Using VASP 6.6.1 with DD-RSH-CAM, the band gaps were calculated for 7 crystals of space group R3m. The table shows the results. The crystal structures were relaxed beforehand with r2SCAN+D3(BJ), a different method from the one used for these values. The mean atomic mass follows from the chemical formula alone and did not need any calculation.

```
crystal  mean atomic mass (u)  band gap (eV)
WTeS                    114.5            1.0
In2SeS                   85.2            1.5
Ga2SeS                   62.6            2.2
TeCO                     51.9            5.1
Al2SeS                   41.2            2.3
SeCO                     35.7            7.1
CSO                      20.0            8.3
```

The band gap ranges from 1.0 eV for WTeS to 8.3 eV for CSO. On the whole, the band gap is smaller where the mean atomic mass is higher.

The tendency does not hold for TeCO and Al2SeS: TeCO has the higher mean atomic mass, 51.9 u against 41.2 u, but a larger band gap, 5.1 eV against 2.3 eV. A mean band gap of 6.8 eV is found for the 3 crystals that contain oxygen, and one of 1.8 eV for the others.